Computed band gap and effective electron mass across crystals of three elements

The table lists the band gap and effective electron mass of 12 crystals of three elements, calculated with PBE in PySCF 2.15.1. The calculations used structures previously relaxed with PBEsol. The mean atomic mass is not a calculated result but follows from the formula.

| crystal | structure | band gap (eV) | electron mass (mₑ) | mean atomic mass (u) |
|---|---|---|---|---|
| SrTiO3 | cubic perovskite | 1.8 | 0.5 | 36.70 |
| ZnAl2Se4 | I-4 | 2.3 | 0.2 | 62.18 |
| Na3LiH4 | Pm-3m | 3.7 | 0.6 | 9.99 |
| Na3LiO2 | Pn-3m | 2.3 | 0.4 | 17.98 |
| La2BrCl5 | Pm | 4.3 | 1.2 | 66.87 |
| TiSiO4 | Cmmm | 1.0 | 0.8 | 23.32 |
| LuYO3 | P3m1 | 4.3 | 0.8 | 62.37 |
| Cd5Se4S | R3m | 0.6 | 0.1 | 91.00 |
| Al6Sb5As | P31m | 0.9 | 0.1 | 70.47 |
| IrSbTe | Pca2_1 | 0.5 | 0.5 | 147.19 |
| InBN2 | P3m1 | 0.9 | 0.2 | 38.41 |
| La2Br5Cl | Pm | 3.7 | 1.1 | 89.10 |

Crystals with a larger band gap tend to have a larger effective electron mass. ZnAl2Se4 and IrSbTe run against this tendency: ZnAl2Se4 has the larger band gap (2.3 eV against 0.5 eV), yet its effective electron mass is smaller (0.2 mₑ against 0.5 mₑ).